## Crystals that contain nickel and their computed mean nearest-neighbour distance, density and density of states near the Fermi level

Here is what I got for 14 crystals that contain nickel. The table lists their mean nearest-neighbour distance, density and density of states near the Fermi level, all calculated with PBE in VASP 6.6.1.

```
crystal,mean nearest-neighbour distance (Å),density (g/cm³),DOS within 0.2 eV of the Fermi level (states/eV per atom)
NiPdSi2 (P2_1),2.43,7.0,0.3
Ni2Pd4Ge3 (Amm2),2.50,9.7,0.3
Al3NiPtRh (P4mm),2.57,9.0,0.4
AlNiAg (I4mm),2.54,7.6,0.4
HfZn5Ni (P4/mmm),2.56,8.4,0.4
BeAl2Ni3 (Cmmm),2.36,5.9,0.5
AlNiAg (R3m),2.52,7.3,0.5
CoNiB2 (Amm2),1.94,7.3,0.5
FeNiPt (Imm2),2.60,13.2,0.8
Fe2CoNi (Cm),2.48,8.4,0.9
Al3NiCuRu3 (Amm2),2.55,8.0,0.9
Ta3Ni (Cu3Au type),2.86,15.0,1.2
AlNiIrRu (R3m),2.46,11.6,1.2
V6NiCu (Pm-3),2.39,6.9,1.5
```

As a rough trend, the entries with a larger mean nearest-neighbour distance also have a higher density. One case that doesn't fit is Al3NiCuRu3 compared with AlNiIrRu. The mean nearest-neighbour distance of Al3NiCuRu3 is 2.55 Å and that of AlNiIrRu is 2.46 Å, but the density of Al3NiCuRu3 (8.0 g/cm³) is lower than the 11.6 g/cm³ of AlNiIrRu. The mean nearest-neighbour distance of Al3NiPtRh (2.57 Å) is very close to that of FeNiPt (2.60 Å). Their density is not: I get 9.0 g/cm³ and 13.2 g/cm³. PBE usually gives volumes slightly larger than measured, so the densities come out slightly too low.